Calculated work function, density of states near the Fermi level, mean nearest-neighbour distance and surface energy of films with (100) faces that contain germanium

Below are 11 films with (100) faces that contain germanium. For each one the work function, density of states near the Fermi level, mean nearest-neighbour distance and surface energy were calculated with PBE, using GPAW 26.7.0.

```
crystal          crystal structure    film  work function (eV)  DOS within 0.2 eV of the Fermi level (states/eV per atom)  mean nearest-neighbour distance (Å)  surface energy (J/m²)
Pd2SiGe(100)                Pmn2_1   3.5 Å                4.71                                                        0.4                                2.358                  1.030
WGe2(100)                   I4/mmm   5.0 Å                4.67                                                        0.5                                2.573                  1.621
Co3PdGe4(100)                 C2/m  17.3 Å                4.57                                                        0.7                                2.411                  1.731
TiMoSi2Ge2(100)                 C2   4.2 Å                4.54                                                        0.5                                2.565                  1.241
Mn2FeGe(100)                  Ama2   4.2 Å                4.46                                                        1.1                                2.499                  1.810
MoSiGe(100)                   Cmmm   9.3 Å                4.25                                                        0.6                                2.575                  1.843
MgMnGe(100)                 P4/nmm   7.8 Å                4.19                                                        0.7                                2.557                  1.301
TiVGe2(100)                   Immm   7.1 Å                4.06                                                        1.1                                2.568                  1.703
CaBe2Ge2(100)               P4/nmm   4.0 Å                3.79                                                        0.5                                2.406                  0.878
SrNi2Ge2(100)               I4/mmm   6.3 Å                3.67                                                        0.5                                2.498                  0.988
ZrGe(100)                     Pnma   7.1 Å                2.79                                                        0.5                                2.669                  1.974
```

Crystals with a larger mean nearest-neighbour distance mostly have a higher surface energy as well. Compare TiMoSi2Ge2(100) and Co3PdGe4(100). The mean nearest-neighbour distance is larger for TiMoSi2Ge2(100), 2.565 Å against 2.411 Å. Still, the surface energy of TiMoSi2Ge2(100) is lower, 1.241 J/m² against 1.731 J/m². Compare WGe2(100) and Mn2FeGe(100) as well. The mean nearest-neighbour distance is 2.573 Å for WGe2(100) and 2.499 Å for Mn2FeGe(100). The larger mean nearest-neighbour distance thus belongs to WGe2(100). Even so, the surface energy of WGe2(100) (1.621 J/m²) is lower than that of Mn2FeGe(100) (1.810 J/m²). TiMoSi2Ge2(100) and TiVGe2(100) are almost alike in mean nearest-neighbour distance, with 2.565 Å and 2.568 Å. In surface energy they are clearly apart, with 1.241 J/m² and 1.703 J/m².